## Calculated band gap, mean nearest-neighbour distance and surface energy across films that contain tin

Listed below are 14 films that contain tin with their band gap, mean nearest-neighbour distance and surface energy, all calculated with WC in SIESTA.

```
crystal	crystal structure	film	band gap (eV)	mean nearest-neighbour distance (Å)	surface energy (J/m²)
Ge4SnTe4S(11-20)	R3m	4.2 Å	0.8	2.708	0.291
SnS(110)	Pnma	5.6 Å	0.9	2.556	0.545
Sn2Sb2Se5(010)	Cm	11.8 Å	0.7	2.715	0.247
SnPbSeS(11-20)	R3m	10.5 Å	0.4	2.724	0.502
Cu3Sn(100)	Pmmn	4.3 Å	0.0	2.572	1.360
SnS2(110)	I-42d	11.7 Å	1.4	2.394	0.596
GeSnO4(100)	Cmmm	9.7 Å	0.3	1.933	1.241
CuAuSn2(10-10)	P-3m1	14.7 Å	0.0	2.651	0.957
MgSnN2(11-20)	P-6m2	5.6 Å	0.0	2.125	1.168
GeSnTe2(110)	P4/mmm	9.2 Å	0.0	2.975	0.323
CuSn4(110)	Ccce	8.3 Å	0.0	2.682	0.612
Sr2SnO4(110)	Cmce	5.2 Å	2.1	2.144	1.167
NiAuPdSn(11-20)	P3m1	4.0 Å	0.0	2.512	1.238
PtSn2(111)	fluorite	14.9 Å	0.0	2.785	0.733
```

At 1.360 J/m², the surface energy of Cu3Sn(100) is the highest listed. Sn2Sb2Se5(010) sits at the other end with 0.247 J/m². In general, a higher surface energy goes with a smaller mean nearest-neighbour distance in this table. Cu3Sn(100) and Sr2SnO4(110) run against this tendency: Cu3Sn(100) has the higher surface energy of the two (1.360 J/m² against 1.167 J/m²), yet its mean nearest-neighbour distance is larger (2.572 Å against 2.144 Å). Averaged over the 4 crystals that contain sulfur, the surface energy is 0.483 J/m². For the rest, it is 0.905 J/m².